Table of volume per atom, density and minimum direct gap for crystals of space group I-4m2

This entry lists 10 crystals of space group I-4m2 together with their volume per atom, density and minimum direct gap, which I obtained from PBEsol calculations in CP2K.

| crystal | volume per atom (Å³) | density (g/cm³) | minimum direct gap (eV) |
|---|---|---|---|
| AlGa2Sb3 | 29.564 | 5.0 | 0.217 |
| Al2GaAs3 | 23.432 | 4.1 | 1.073 |
| AlGa2As3 | 23.344 | 4.6 | 0.624 |
| Ga3SbP2 | 23.057 | 4.7 | 0.306 |
| AlGa2P3 | 20.487 | 3.5 | 1.660 |
| SrLiGaP2 | 19.553 | 3.8 | 0.924 |
| GeSnO4 | 12.570 | 5.6 | 1.425 |
| Hf2SiPbO8 | 12.299 | 8.1 | 2.043 |
| MgZn2O3 | 11.924 | 4.7 | 1.288 |
| Sc2AlInN4 | 11.055 | 5.4 | 1.508 |

There is a tendency for the volume per atom to be smaller in crystals whose minimum direct gap is larger, but it does not hold for every pair. AlGa2P3 does not fit this: its minimum direct gap is larger than that of MgZn2O3 (1.660 eV against 1.288 eV), yet its volume per atom is larger (20.487 Å³ against 11.924 Å³).

The series AlGa2P3 1.660 eV, AlGa2As3 0.624 eV, AlGa2Sb3 0.217 eV shows the minimum direct gap falling with each heavier element of the group. Mean minimum direct gap: 0.801 eV over the 6 crystals that contain gallium, 1.566 eV over the rest.